**Minimum optical phonon frequency and lattice parameter a computed for crystals with the cubic perovskite structure that contain oxygen**

The following table gives calculated values of minimum optical phonon frequency and lattice parameter a for 7 crystals with the cubic perovskite structure that contain oxygen. All calculations used SevenNet-0 and were run in SevenNet.

| crystal | min. optical phonon at Γ (cm⁻¹) | a (Å) |
|---|---|---|
| AlInO3 | −128 | 3.71 |
| LuCuO3 | −190 | 3.74 |
| MgTaO3 | −213 | 4.00 |
| TaCdO3 | −103 | 4.02 |
| ZrGeO3 | −291 | 4.14 |
| PbZrO3 | −137 | 4.21 |
| SrPbO3 | −113 | 4.29 |

The minimum optical phonon frequency is highest for TaCdO3 and lowest for ZrGeO3, at −103 cm⁻¹ and −291 cm⁻¹ respectively. Plotting the lattice parameter a against the minimum optical phonon frequency for these entries gives no recognizable trend. The table of phonon frequencies should be read with one convention in mind: a negative value marks an imaginary frequency. Where such a value occurs, the structure is not stable in this form.